Cadmium-doped crystals: distance to the site's neighbours and change in volume per atom

The distance to the site's neighbours and change in volume per atom listed here for 9 cadmium-doped crystals are calculated values. We obtained them with MACE-MPA-0 in MACE.

```
crystal     crystal structure                                                               defect  mean distance to neighbours (Å)  change in volume (%)
Al2Ga3InN6               P3m1                                           Cd-doped, cell of 36 atoms                           2.2340                  1.88
AlGaCu2O4               P-3m1   Cd-doped, −3% biaxial strain in the (0001) plane, cell of 32 atoms                           2.0502                  1.42
Al2CuIr                  Cmme  Cd-doped, +1.2% biaxial strain in the (010) plane, cell of 32 atoms                           2.7733                  1.31
Sc3InN4                P4/mmm                                           Cd-doped, cell of 32 atoms                           2.3695                  0.77
Tl2SnAs2S6                P-3                                           Cd-doped, cell of 33 atoms                           2.4776                  0.74
GaInO3                    R3c                                           Cd-doped, cell of 40 atoms                           2.3213                  0.05
NaLaO2               I4_1/amd                                           Cd-doped, cell of 32 atoms                           2.3702                 −0.04
ZnHgS2                   P3m1                                           Cd-doped, cell of 36 atoms                           2.5352                 −0.13
InAgSe2                  R-3m                                           Cd-doped, cell of 28 atoms                           2.8693                 −0.24
```

The distance to the site's neighbours and the change in volume per atom mostly move in opposite directions: a larger distance to the site's neighbours usually comes with a smaller change in volume per atom. Cd-doped Al2CuIr and Cd-doped GaInO3 go against this tendency. Cd-doped Al2CuIr has the larger distance to the site's neighbours of the two (2.7733 Å against 2.3213 Å), yet its change in volume per atom (1.31 %) is larger than that of Cd-doped GaInO3 (0.05 %). Of the crystals listed, Cd-doped InAgSe2 has the largest distance to the site's neighbours (2.8693 Å) and Cd-doped AlGaCu2O4 the smallest (2.0502 Å). If you separate the 3 crystals that contain gallium from the others, their mean distance to the site's neighbours is 2.2018 Å, against 2.5659 Å for the remainder.